## Table: maximum gap near the Fermi level and maximum atomic spin moment of point defects in crystals that contain oxygen

The table lists maximum gap near the Fermi level and maximum atomic spin moment for 11 point defects in crystals that contain oxygen. All values were calculated with PBE in CP2K. The atomic positions and cells were first relaxed with PBEsol.

| crystal | crystal structure | defect | max. gap near the Fermi level (eV) | max. spin moment of an atom (μB) |
|---|---|---|---|---|
| SiGe3O8 | C2 | 6.25% Cl | 1.8 | 0.6 |
| BaGaBH2O3 | P6_3/m | 25% Ge | 1.5 | 0.5 |
| HfSiGeSnO8 | Imm2 | Bi-doped, cell of 48 atoms | 0.9 | 0.2 |
| Si3GeO8 | C2 | Si vacancy (site 1 of 2), cell of 23 atoms | 2.6 | 0.9 |
| Sr2MnO4 | I4/mmm | O interstitial, cell of 29 atoms | 0.5 | 2.6 |
| Hf3TiO8 | P-43m | Cu-doped, cell of 48 atoms | 2.7 | 0.9 |
| MgZnW2O8 | P2 | V-doped, cell of 24 atoms | 2.5 | 0.2 |
| Y2TaNbO8 | C2 | far pair of N dopants, cell of 24 atoms | 2.1 | 0.8 |
| HfTiO4 | Pmn2_1 | N-doped, cell of 24 atoms | 2.4 | 0.8 |
| MgZnSi2O6 | R3 | 25% V | 1.9 | 1.1 |
| LaYNb2O8 | C2 | La interstitial, cell of 25 atoms | 2.0 | 0.3 |

Cu-doped Hf3TiO8 has the largest maximum gap near the Fermi level, at 2.7 eV. The O interstitial in Sr2MnO4 has the smallest, at 0.5 eV. Sorting by maximum atomic spin moment gives no clear order in maximum gap near the Fermi level. The two look unrelated in this set.